The table collects PET-OMat-S results from UPET for the elastic constant C33, volume per atom and formation energy of 11 crystals that contain tin. Unlike the other columns, the mean atomic mass comes directly from the formula rather than from the calculations.

```
crystal	mean atomic mass (u)	C33 (GPa)	volume per atom (Å³)	formation energy (eV/atom)
InNiAuSn (P3m1)	122.3	169	20.17	-0.21
Ni2Cu3Au4Sn3 (P3m1)	121.0	70	17.41	0.01
CaCdSn2 (P4/mmm)	97.5	60	26.30	-0.39
Si2Ge3Sn3 (P3m1)	78.8	104	27.30	0.14
Co3Cu3Sn2 (R3m)	75.6	206	13.68	0.12
Fe6Si2GeSn3 (P-6m2)	68.3	239	15.68	-0.06
ZnSnS2 (R-3m)	62.1	107	20.62	-0.42
Co6GeSnC2 (P4/mmm)	56.9	322	10.90	0.00
MgSnN2 (P-4m2)	42.8	170	14.32	-0.38
VSi2SnC2 (P3m1)	41.6	373	13.91	0.24
Si6SnC (R3m)	37.4	176	19.01	0.26
```

Crystals with a larger volume per atom tend to have a lower elastic constant C33, although the trend is not strict. InNiAuSn departs from this trend: its volume per atom is larger than that of Ni2Cu3Au4Sn3 (20.17 Å³ against 17.41 Å³), yet its elastic constant C33 is higher (169 GPa against 70 GPa). The largest volume per atom belongs to Si2Ge3Sn3, with 27.30 Å³. At the other end, the volume per atom of Co6GeSnC2 is smallest, with 10.90 Å³. For the 3 crystals that contain carbon, we find a mean volume per atom of 14.61 Å³. The remaining crystals average 19.44 Å³. The elastic constant C33 separates Co3Cu3Sn2 (206 GPa) clearly from VSi2SnC2 (373 GPa), even though their values of volume per atom are nearly equal at 13.68 Å³ and 13.91 Å³.